# Exercise: comparing density and volume per atom across crystals of the CsCl type that contain cadmium

The table below lists the density and volume per atom of 6 crystals of the CsCl type that contain cadmium, all calculated with AM05 in SIESTA 5.4.2.

```
crystal  density (g/cm³)  volume per atom (Å³)
CaCd                 4.8                26.450
SrCd                 5.3                31.475
BaCd                 5.9                35.297
ScCd                 6.2                21.110
CdAg                10.1                18.118
CdAu                14.0                18.299
```

Of all the crystals listed, BaCd has the largest volume per atom, 35.297 Å³, while CdAg has the smallest, 18.118 Å³. As a rule, a higher density tends to come with a smaller volume per atom in this table, though not in every case.

Compare BaCd and CaCd. BaCd has the higher density, 5.9 g/cm³ against 4.8 g/cm³. But its volume per atom, 35.297 Å³, is larger than the 26.450 Å³ of CaCd. Density is mean atomic mass over volume per atom. For BaCd the volume per atom is larger, but the mean atomic mass is higher as well (125 u against 76 u for CaCd), and that is what makes BaCd the denser one. The series CaCd 26.450 Å³, SrCd 31.475 Å³, BaCd 35.297 Å³ changes only one element, moving down a group, and the volume per atom increases every time.